### Crystals of space group P3m1 with their calculated elastic constant C44, Young's modulus and transverse speed of sound

This table gives calculated elastic constant C44, Young's modulus and transverse speed of sound for 7 crystals of space group P3m1. The method is PET-OMAD-S, and the calculations were done in UPET.

```
crystal,C44 (GPa),Young's modulus (GPa),transverse speed of sound (km/s)
Cu2TeS,12,30,1.332
GeSn2Pb,11,38,1.480
Zn2CdHgSe2S2,18,56,1.878
AlIn2SbP2,22,64,2.284
Zn2BeSeS2,31,93,2.912
HfTiTaN3,196,351,3.369
HfTi2Mo3N6,197,437,4.407
```

If the crystals are listed by Young's modulus, they are also listed by transverse speed of sound, in the same order and with no exception. The transverse speed of sound is highest for HfTi2Mo3N6, at 4.407 km/s, and lowest for Cu2TeS, at 1.332 km/s.